### Calculated density of states near the Fermi level and net spin moment per atom of crystals of space group I-4m2

Below we give the density of states near the Fermi level and net spin moment per atom for 15 crystals of space group I-4m2, as calculated with LDA in SIESTA. The crystal structures come from a prior relaxation with PBEsol. The mean atomic mass does not come from the calculations but follows directly from the formula.

| crystal | mean atomic mass (u) | DOS within 0.2 eV of the Fermi level (states/eV per atom) | net moment per atom (μB) |
|---|---|---|---|
| Ni2AuPd | 105.2 | 1.6 | 0.341 |
| Ni2PdPt | 104.7 | 1.6 | 0.514 |
| AlCoCuIr | 85.4 | 1.1 | 0.377 |
| BaCoNiAs2 | 81.0 | 1.0 | 0.113 |
| HfCoNiSi2 | 70.5 | 0.8 | 0.000 |
| SrMnCoAs2 | 70.3 | 0.8 | 0.163 |
| AlCoCuRu | 62.6 | 1.1 | 0.325 |
| CaCoNiAs2 | 61.5 | 0.9 | 0.100 |
| CaCoNiGe2 | 60.6 | 0.8 | 0.000 |
| CaMnFeAs2 | 60.1 | 0.7 | 0.480 |
| AlCoNiCu | 52.0 | 1.2 | 0.191 |
| NbVO4 | 34.6 | 0.6 | 0.305 |
| TiNbO4 | 34.1 | 0.6 | 0.065 |
| FeCoB2 | 34.1 | 0.6 | 0.367 |
| MnCoB2 | 33.9 | 0.7 | 0.337 |

Across the table, the net spin moment per atom gives no clear indication of the density of states near the Fermi level. The density of states near the Fermi level separates Ni2AuPd (1.6 states/eV per atom) from MnCoB2 (0.7 states/eV per atom), even though their net spin moment per atom nearly matches (0.341 μB and 0.337 μB). These calculations do not show whether all of these crystals can be made, and some of them exist only on paper.